For 7 crystals that contain iodine, the formation energy and minimum direct gap shown below come from calculations with r2SCAN+D3(BJ)-ATM, run in the unnamed plane-wave code.

```
crystal       structure  formation energy (eV/atom)  minimum direct gap (eV)
SrHgPI             Pmm2                       -0.93                     1.13
TeH2C6S2I2          P-1                        0.23                     0.80
Na3AuI4            R-3m                       -1.22                     1.98
Na3CuI4            R-3m                       -1.26                     2.37
ZnH10C10I4N2     P2_1/c                       -0.24                     1.39
SbI3Cl8             P-1                       -0.67                     1.49
HC4IN               P-1                        0.17                     1.54
```

Looking at formation energy alone, TeH2C6S2I2 leads with 0.23 eV/atom, and Na3CuI4 trails with -1.26 eV/atom. As a rule, the formation energy falls as the minimum direct gap rises in this table. HC4IN and SrHgPI go against this tendency. HC4IN has the larger minimum direct gap (1.54 eV against 1.13 eV), yet its formation energy is higher than that of SrHgPI: 0.17 eV/atom compared with -0.93 eV/atom. Among the 3 crystals that contain carbon, the mean formation energy is 0.05 eV/atom. For all the others it is -1.02 eV/atom.